For 12 crystals of two elements, the Debye temperature and formation energy were calculated with PET-MAD-S 1.6 using UPET, and the results are collected in the table below.

| crystal | structure | elastic Debye temperature (K) | formation energy (eV/atom) |
|---|---|---|---|
| LaAg | CsCl type | 118.24 | -0.261 |
| NaPd2 | P6_3/mmc | 281.01 | -0.153 |
| SiGe | Cm | 415.64 | 0.002 |
| Li3In | Fm-3m | 227.92 | -0.282 |
| WP | WC type | 443.17 | -0.403 |
| TaAl5 | P-3m1 | 303.78 | -0.039 |
| LiGa2 | fluorite | 185.89 | 0.018 |
| Si9C | R3m | 628.17 | 0.188 |
| YSi2 | P6/mmm | 329.80 | -0.560 |
| AuSn | CsCl type | 66.01 | 0.064 |
| HfC | NiAs type | 434.44 | -0.570 |
| Ta2S5 | I4/mmm | 257.58 | -0.622 |

Of the crystals in the table, Si9C has the highest formation energy (0.188 eV/atom) and Ta2S5 the lowest formation energy (-0.622 eV/atom). In this table there is no clear relation between the Debye temperature and the formation energy.